Point defects in crystals that contain strontium: maximum gap near the Fermi level and substitution energy

I calculated the maximum gap near the Fermi level and substitution energy of 8 point defects in crystals that contain strontium with r2SCAN, using GPAW 26.7.0, and collected the results in the table below.

| crystal | crystal structure | defect | max. gap near the Fermi level (eV) | substitution energy (eV) |
|---|---|---|---|---|
| SrZn2P2 | P-3m1 | Al-doped, cell of 30 atoms | 0.973 | 0.374 |
| Sr2SnS4 | Ama2 | Pb-doped, cell of 28 atoms | 2.153 | 1.196 |
| Sr2ZnN2 | I4/mmm | Bi-doped, cell of 25 atoms | 0.576 | 3.360 |
| SrGa2Te4 | Cccm | Ba-doped, cell of 28 atoms | 0.808 | −0.349 |
| Sr2HfSnO6 | I4/m | Pb-doped, cell of 40 atoms | 3.517 | 3.105 |
| SrSe | rock salt | Cl-doped, cell of 32 atoms | 2.733 | 0.800 |
| SrCl2 | fluorite | Br-doped, cell of 24 atoms | 5.830 | 0.535 |
| SrCaO2 | R-3m | N-doped, cell of 28 atoms | 1.861 | 5.631 |

Of all the crystals here, Br-doped SrCl2 has the largest maximum gap near the Fermi level (5.830 eV) and Bi-doped Sr2ZnN2 the smallest maximum gap near the Fermi level (0.576 eV). The maximum gap near the Fermi level and the substitution energy do not follow each other in any clear way here.